# Maximum gap near the Fermi level and maximum atomic spin moment across aluminium-doped crystals

The table lists the maximum gap near the Fermi level and maximum atomic spin moment of 11 aluminium-doped crystals, calculated with PBE in GPAW 26.7.0.

| crystal | crystal structure | defect | max. gap near the Fermi level (eV) | max. spin moment of an atom (μB) |
|---|---|---|---|---|
| GeO2 | P4_12_12 | Al-doped, cell of 24 atoms | 3.13 | 0.12 |
| ZrHfGe2O8 | I-4 | Al-doped, cell of 24 atoms | 3.87 | 0.08 |
| Mg2SiGeO6 | R3 | Al-doped, cell of 40 atoms | 4.33 | 0.04 |
| Ni2SiO4 | spinel | Al-doped, cell of 28 atoms | 0.82 | 1.56 |
| SnSe2O6 | Pa-3 | Al-doped, cell of 36 atoms | 2.93 | 0.05 |
| Mg2SiSnN4 | I-4 | Al-doped, cell of 32 atoms | 1.99 | 0.04 |
| YNbSi2O8 | I-4 | Al-doped, cell of 24 atoms | 2.47 | 0.07 |
| Si3Ge3N8 | C2 | Al-doped, cell of 28 atoms | 2.51 | 0.04 |
| SiO2 | R32 | Al-doped, cell of 27 atoms | 5.36 | 0.11 |
| HfSiO4 | I-4m2 | Al-doped, +1% biaxial strain in the (001) plane, cell of 24 atoms | 4.63 | 0.09 |
| Ge2SnN4 | Cc | Al-doped, cell of 28 atoms | 0.75 | 0.05 |

In this set the maximum gap near the Fermi level does not follow the maximum atomic spin moment in any clear way.